Calculations with SevenNet-0 in SevenNet 0.13.0 provide the maximum shift of a host atom and outward shift of the neighbours of the 11 point defects in crystals that contain chromium shown in the table below.

| crystal | crystal structure | defect | max. shift of a host atom (Å) | mean outward shift of neighbours (Å) |
|---|---|---|---|---|
| TaCr3Ag2S8 | R-3m | Ag-on-S antisite (next to 1 Ag, 2 Cr and 1 Ta), cell of 28 atoms | 0.430 | 0.311 |
| Li3CrO4 | Pmn2_1 | Li vacancy (site 2 of 2), cell of 31 atoms | 0.201 | 0.155 |
| NaCrSe2 | R-3m | Cr vacancy, cell of 27 atoms | 0.152 | 0.148 |
| NaCrSeS | R3m | Na vacancy, cell of 27 atoms | 0.075 | 0.005 |
| CrSi2 | P6_422 | Cr vacancy, cell of 26 atoms | 0.078 | -0.015 |
| MnCr2S4 | spinel | Mn vacancy, cell of 27 atoms | 0.100 | 0.014 |
| KCrS2 | R-3m | S vacancy, cell of 27 atoms | 0.238 | 0.238 |
| TiCrCo4 | F-43m | Co-on-Ti antisite, cell of 24 atoms | 0.075 | -0.032 |
| Cr2CdS4 | spinel | Cr vacancy, cell of 27 atoms | 0.223 | 0.117 |
| CrF3 | R-3c | Cr vacancy, cell of 31 atoms | 0.197 | 0.181 |
| CrMo3N4 | P-6m2 | Cr-on-Mo antisite (site 1 of 2), cell of 32 atoms | 0.068 | -0.027 |

The maximum shift of a host atom is largest for the Ag-on-S antisite in TaCr3Ag2S8, at 0.430 Å, and smallest for the Cr-on-Mo antisite in CrMo3N4, at 0.068 Å. Crystals with a larger outward shift of the neighbours tend, on the whole, to have a larger maximum shift of a host atom as well. The Cr vacancy in CrF3 departs from this trend. Its outward shift of the neighbours is larger than that of the Cr vacancy in Cr2CdS4 (0.181 Å against 0.117 Å), yet its maximum shift of a host atom is smaller (0.197 Å against 0.223 Å).